# Table of defect formation energy and density of states near the Fermi level for point defects in crystals that contain tungsten

All values in the following table come from PBE calculations in GPAW 26.7.0 and give the defect formation energy and density of states near the Fermi level of 6 point defects in crystals that contain tungsten.

```
crystal	crystal structure	defect	defect formation energy (eV)	DOS within 0.4 eV of the Fermi level (states/eV per atom)
WMoSi3Ge	P2_1/m	Si-on-W antisite, cell of 24 atoms	4.3	0.328
HfWO5	Pm	O vacancy (site 4 of 5), cell of 27 atoms	4.3	0.174
WP	WC type	C interstitial, cell of 37 atoms	3.7	0.404
Ir3WO8	Cmmm	O vacancy (site 1 of 3), cell of 23 atoms	3.4	0.460
TiWC2	R-3m	W-on-Ti antisite, cell of 28 atoms	2.5	0.356
W3MoSi7Ge	Amm2	Mo-on-W antisite (next to 10 Si), cell of 24 atoms	-0.5	0.154
```

No clear trend links the defect formation energy to the density of states near the Fermi level in the data shown here.

The defects are neutral, and their energies refer to atoms exchanged with the pure elements.